Table of calculated mean nearest-neighbour distance and density of states near the Fermi level: crystals of space group P6_3/mmc that contain carbon

Listed below are the mean nearest-neighbour distance and density of states near the Fermi level of 11 crystals of space group P6_3/mmc that contain carbon, as calculated with rev-vdW-DF2 in CP2K.

| crystal | mean nearest-neighbour distance (Å) | DOS within 0.2 eV of the Fermi level (states/eV per atom) |
|---|---|---|
| Zr2AlC | 2.49 | 0.337 |
| Hf2AlC | 2.44 | 0.286 |
| Ti2AlC | 2.30 | 0.347 |
| Ti2GeC | 2.28 | 0.413 |
| V2AlC | 2.20 | 0.573 |
| NbC | 2.14 | 0.461 |
| TaC | 2.13 | 0.419 |
| Cr2AlC | 2.13 | 0.842 |
| AlC | 2.00 | 0.549 |
| GaC | 2.00 | 0.382 |
| VC | 1.99 | 0.681 |

Values of the mean nearest-neighbour distance range from 1.99 Å for VC to 2.49 Å for Zr2AlC. Across the table, a larger mean nearest-neighbour distance mostly coincides with a lower density of states near the Fermi level. One deviation is seen for V2AlC compared with GaC: the mean nearest-neighbour distance is larger for V2AlC (2.20 Å) than for GaC (2.00 Å), whereas the density of states near the Fermi level of V2AlC (0.573 states/eV per atom) is higher than that of GaC (0.382 states/eV per atom). In the sequence Ti2AlC 2.30 Å, Zr2AlC 2.49 Å, Hf2AlC 2.44 Å, only one element changes, moving down its group, yet the mean nearest-neighbour distance neither increases nor decreases throughout.